### Maximum shift of a host atom and density of states near the Fermi level across a set of tellurium vacancies

Below are the maximum shift of a host atom and density of states near the Fermi level of 9 tellurium vacancies. All values come from calculations with rev-vdW-DF2 in VASP.

```
crystal     crystal structure                                       defect  max. shift of a host atom (Å)  DOS within 0.4 eV of the Fermi level (states/eV per atom)
PtMoTe4                 P-6m2  Te vacancy (next to 3 Mo), cell of 23 atoms                          0.053                                                       0.59
Ni2SbTe2             P6_3/mmc                 Te vacancy, cell of 29 atoms                          0.085                                                       0.56
PtTeSe                   P3m1                 Te vacancy, cell of 26 atoms                          0.103                                                       0.43
FeTe                   P4/nmm                 Te vacancy, cell of 31 atoms                          0.176                                                       0.79
NbW3Te8                    Pm   Te vacancy (site 8 of 8), cell of 23 atoms                          0.208                                                       0.40
ZrPbTe3                   R3m   Te vacancy (site 3 of 3), cell of 34 atoms                          0.294                                                       0.34
HfTe2               CdI2 type                 Te vacancy, cell of 26 atoms                          0.317                                                       0.42
AlBiSb2Te5               P3m1   Te vacancy (site 3 of 5), cell of 35 atoms                          0.367                                                       0.42
CdSnTeSe                  R3m                 Te vacancy, cell of 27 atoms                          0.713                                                       0.26
```

Of all entries, the Te vacancy in CdSnTeSe shows the largest maximum shift of a host atom and the Te vacancy in PtMoTe4 the smallest, with 0.713 Å and 0.053 Å respectively. Taken over the whole table, a smaller maximum shift of a host atom is mostly found together with a higher density of states near the Fermi level. An exception is the Te vacancy in FeTe against the Te vacancy in Ni2SbTe2: the Te vacancy in FeTe has the higher density of states near the Fermi level of the two (0.79 states/eV per atom against 0.56 states/eV per atom), yet its maximum shift of a host atom of 0.176 Å is larger than that of the Te vacancy in Ni2SbTe2 (0.085 Å).